We calculate the work function and density of states near the Fermi level of 16 films with (100) faces that contain oxygen with PBE, using SIESTA, and collect the results in the table below. A separate PBEsol relaxation fixed the crystal structures before this step.

| crystal | crystal structure | film | work function (eV) | DOS within 0.2 eV of the Fermi level (states/eV per atom) |
|---|---|---|---|---|
| VO2(100) | rutile | 6.8 Å | 5.6 | 0.387 |
| Si5Se2O8(100) | – | 10 Å, Se at the surface | 3.6 | 0.070 |
| TaWO4(100) | Cmmm | 3.5 Å | 5.9 | 0.636 |
| MoO2(100) | rutile | 4.6 Å | 4.2 | 0.722 |
| Co3Pd2PtO6(100) | C2/m | 14.7 Å | 4.6 | 0.403 |
| IrO2(100) | rutile | 4.5 Å | 5.9 | 0.924 |
| TiNbO4(100) | I-4m2 | 5.9 Å | 3.4 | 0.370 |
| MgCuO2(100) | Pmn2_1 | 8.3 Å | 5.0 | 0.553 |
| TiVO4(100) | Cmmm | 9.7 Å | 5.9 | 0.324 |
| Ag2GeO3(100) | Pmmn | 4.6 Å | 5.2 | 0.471 |
| CaRuO3(100) | Pnma | 11.1 Å | 4.4 | 0.580 |
| Ca2CuCl2O2(100) | I4/mmm | 3.8 Å | 5.4 | 0.189 |
| TaVO4(100) | Cmmm | 13.1 Å | 4.2 | 0.406 |
| TiRuO4(100) | Cmmm | 12.9 Å | 5.7 | 0.667 |
| NbVO4(100) | I-4m2 | 7.7 Å | 4.4 | 0.489 |
| CrO2(100) | P4_2/mnm | 6.6 Å | 5.9 | 0.398 |

The density of states near the Fermi level goes up and down with no clear dependence on the work function.